The following table gives the density of states near the Fermi level and change in volume per atom of 9 point defects in crystals that contain tellurium. The values are results of r2SCAN+D3(BJ) calculations carried out in GPAW 26.7.0.

<table>
<tr><th>crystal</th><th>crystal structure</th><th>defect</th><th>DOS within 0.4 eV of the Fermi level (states/eV per atom)</th><th>change in volume (%)</th></tr>
<tr><td>ZrPtTeSe3</td><td>P3m1</td><td>Bi-doped, cell of 24 atoms</td><td>0.341</td><td>−0.7</td></tr>
<tr><td>SnTeS</td><td>P3m1</td><td>25% Ga</td><td>0.308</td><td>−0.8</td></tr>
<tr><td>HfSiTe</td><td>P4/nmm</td><td>I-doped, cell of 24 atoms</td><td>0.222</td><td>1.6</td></tr>
<tr><td>HfPtTeSe3</td><td>Pm</td><td>16.7% I</td><td>0.400</td><td>5.2</td></tr>
<tr><td>HfTiTe2Se2</td><td>P3m1</td><td>Sn-doped, cell of 24 atoms</td><td>0.235</td><td>3.5</td></tr>
<tr><td>PtTeSe</td><td>P3m1</td><td>Al-doped, cell of 27 atoms</td><td>0.269</td><td>1.6</td></tr>
<tr><td>CuTe</td><td>Pmmn</td><td>25% Bi</td><td>0.343</td><td>−0.3</td></tr>
<tr><td>Sn4TeS7</td><td>P3m1</td><td>25% Al</td><td>0.281</td><td>−6.1</td></tr>
<tr><td>GaTe</td><td>P6_3/mmc</td><td>Cd-doped, cell of 32 atoms</td><td>0.098</td><td>0.0</td></tr>
</table>

Between density of states near the Fermi level and change in volume per atom the table reveals no consistent trend.